This table reports calculated work function and density of states near the Fermi level for 9 films that contain nickel. The calculations used revPBE in VASP. Geometries were taken from a prior relaxation with PBE.

```json
[
  {"crystal": "Ni2Pd(11-20)", "crystal structure": "P-3m1", "film": "6.6 Å", "work function (eV)": 4.399, "DOS within 0.2 eV of the Fermi level (states/eV per atom)": 1.8},
  {"crystal": "NiPt(101)", "crystal structure": "P4/mmm", "film": "17.4 Å", "work function (eV)": 5.128, "DOS within 0.2 eV of the Fermi level (states/eV per atom)": 1.5},
  {"crystal": "NiCu(11-20)", "crystal structure": "R-3m", "film": "7.5 Å", "work function (eV)": 4.256, "DOS within 0.2 eV of the Fermi level (states/eV per atom)": 1.0},
  {"crystal": "FeNi(100)", "crystal structure": "C2/m", "film": "16.5 Å", "work function (eV)": 4.665, "DOS within 0.2 eV of the Fermi level (states/eV per atom)": 1.0},
  {"crystal": "CoNiW2(110)", "crystal structure": "Pmmm", "film": "10.9 Å", "work function (eV)": 4.962, "DOS within 0.2 eV of the Fermi level (states/eV per atom)": 0.9},
  {"crystal": "FeNi3(111)", "crystal structure": "Cu3Au type", "film": "8.2 Å", "work function (eV)": 4.864, "DOS within 0.2 eV of the Fermi level (states/eV per atom)": 0.8},
  {"crystal": "NiGe(100)", "crystal structure": "Pnma", "film": "8.1 Å", "work function (eV)": 4.494, "DOS within 0.2 eV of the Fermi level (states/eV per atom)": 0.6},
  {"crystal": "NiSi(100)", "crystal structure": "Pnma", "film": "13.0 Å", "work function (eV)": 4.763, "DOS within 0.2 eV of the Fermi level (states/eV per atom)": 0.5},
  {"crystal": "Al2NiCu(110)", "crystal structure": "P4/mmm", "film": "10.4 Å", "work function (eV)": 4.570, "DOS within 0.2 eV of the Fermi level (states/eV per atom)": 0.4}
]
```

No clear relation between work function and density of states near the Fermi level is apparent in this table. The work function of NiPt(101), 5.128 eV, is the largest work function in the set. At the other end lies NiCu(11-20), with 4.256 eV.